### Table of densities of states near the Fermi level, crystals of three elements

Calculated values of densities of states near the Fermi level follow for 15 crystals of three elements. Method: PBEsol. Program: FLEUR. Structures were not relaxed in these runs. They had been relaxed earlier with PBE. Unlike the other columns, mean atomic mass is not a calculated value. It is set by the formula.

| crystal | structure | DOS within 0.2 eV of the Fermi level (states/eV per atom) | mean atomic mass (u) |
|---|---|---|---|
| CaZnSn2 | P4/mmm | 0.48 | 85.72 |
| HfWSi4 | C2/m | 0.29 | 79.11 |
| Hf3NbN4 | P4/mmm | 0.34 | 85.55 |
| VMoC2 | Pmma | 0.62 | 42.73 |
| ZrTi3Si4 | Pm | 0.31 | 43.40 |
| TiRu4Mo3 | Cmmm | 0.63 | 92.50 |
| ZrHfN2 | C2/m | 0.32 | 74.43 |
| InPt5Pb | P4/mmm | 0.46 | 185.35 |
| Ta2Al5Cu | P4/mmm | 0.52 | 70.04 |
| Fe5Co3Pt2 | P4/mmm | 0.76 | 84.62 |
| TaNb2P3 | I4/mmm | 0.77 | 76.61 |
| TaWN2 | P-3m1 | 0.41 | 98.20 |
| LaPd2As2 | I4/mmm | 0.34 | 100.32 |
| ZrHfW4 | F-43m | 0.43 | 167.51 |
| Zr2InSe3 | P-3m1 | 0.59 | 89.03 |

The density of states near the Fermi level ranges from 0.29 states/eV per atom for HfWSi4 to 0.77 states/eV per atom for TaNb2P3. There is no clear trend between the density of states near the Fermi level and the mean atomic mass here. For crystals that contain hafnium (4 of them), the average density of states near the Fermi level is 0.34 states/eV per atom. For the others it is 0.54 states/eV per atom.